On the density of states near the Fermi level and work function of films that contain nitrogen

For 7 films that contain nitrogen, the density of states near the Fermi level and work function were calculated with WC, using SIESTA 5.4.2. The results are collected in the following table. Relaxation of the crystal structures had been carried out earlier, with r2SCAN.

| crystal | crystal structure | film | DOS within 0.2 eV of the Fermi level (states/eV per atom) | work function (eV) |
|---|---|---|---|---|
| Ti3N2(0001) | R-3c | 9.5 Å | 0.86 | 4.281 |
| HfTiN2(010) | Pmmn | 4.4 Å | 0.46 | 2.104 |
| Ca2N(11-20) | R-3m | 5.3 Å | 0.60 | 1.277 |
| Ta3CN2(010) | Amm2 | 4.5 Å | 1.00 | 4.342 |
| Nb2Cr2CN(110) | P4mm | 8.6 Å | 0.62 | 4.002 |
| V3GeN(110) | Cmcm | 11.5 Å | 0.82 | 3.418 |
| ZrTiNbN3(010) | Imm2 | 4.4 Å | 0.47 | 2.448 |

As a tendency, the work function increased along with the density of states near the Fermi level across the table. An exception was found in Ca2N(11-20) and HfTiN2(010). Although the density of states near the Fermi level was higher for Ca2N(11-20) (0.60 states/eV per atom) than for HfTiN2(010) (0.46 states/eV per atom), the work function of Ca2N(11-20) was smaller: 1.277 eV against 2.104 eV. Of all the crystals listed, Ta3CN2(010) had the largest work function and Ca2N(11-20) the smallest.